# Table of distance to the site's neighbours, density of states near the Fermi level and substitution energy, point defects in crystals that contain palladium

Below are distance to the site's neighbours, density of states near the Fermi level and substitution energy of 9 point defects in crystals that contain palladium. The values come from r2SCAN calculations run in the unnamed plane-wave code.

```
crystal     crystal structure                             defect  mean distance to neighbours (Å)  DOS within 0.4 eV of the Fermi level (states/eV per atom)  substitution energy (eV)
Ta2PdSe3S3                  –  Bi-doped, sheet, cell of 27 atoms                             2.90                                                       0.18                     1.527
Co2PdPtSi4                 Pm         Ni-doped, cell of 32 atoms                             2.52                                                       0.24                     0.017
In3Pd2                  P-3m1         Pt-doped, cell of 30 atoms                             2.90                                                       0.26                    -0.108
NiPdSi2                Pmn2_1         In-doped, cell of 32 atoms                             2.66                                                       0.27                     0.527
ThAl8Pd4               I4/mmm         Ag-doped, cell of 26 atoms                             2.73                                                       0.31                     1.757
InPd3                  I4/mmm         Pt-doped, cell of 32 atoms                             2.83                                                       0.49                     0.149
Pd3Se4               I4_1/amd         Te-doped, cell of 28 atoms                             2.63                                                       0.50                     0.071
ThPd                     Pnma         Pt-doped, cell of 32 atoms                             3.05                                                       0.82                    -1.064
V3Pd                    Pm-3n         Au-doped, cell of 32 atoms                             2.70                                                       1.28                     0.305
```

The table gives no clear connection between substitution energy and density of states near the Fermi level. At the top of the substitution energy range is Ag-doped ThAl8Pd4 with 1.757 eV. At the bottom is Pt-doped ThPd with -1.064 eV.

Defects are neutral, and the pure elements serve as the source and sink for exchanged atoms.